This table gives calculated longitudinal speed of sound, mean nearest-neighbour distance and bulk modulus for 10 crystals of space group R-3m. The method is PET-OMAD-S, and the program is UPET.

```
crystal,longitudinal speed of sound (km/s),mean nearest-neighbour distance (Å),bulk modulus (GPa)
Ba2BrN,3.36,2.9359,38
CsLuS2,3.45,2.8802,41
Al4CuIr,5.17,2.5074,108
Y2ScInN4,6.95,2.3386,168
LaHfN2,5.45,2.3398,176
YSc4N5,9.14,2.2642,194
LuHf2B6,6.90,2.0479,250
ZrNb2B6,8.74,2.0087,252
Zr3Hf4N7,6.35,2.2415,254
VMoC2,8.24,2.0954,307
```

Crystals with a higher bulk modulus mostly have a smaller mean nearest-neighbour distance. Zr3Hf4N7 and LuHf2B6 go against the tendency. With 254 GPa against 250 GPa, the bulk modulus of Zr3Hf4N7 is higher, while its mean nearest-neighbour distance, 2.2415 Å, is larger than that of LuHf2B6, 2.0479 Å. Of all entries, VMoC2 shows the highest bulk modulus and Ba2BrN the lowest bulk modulus.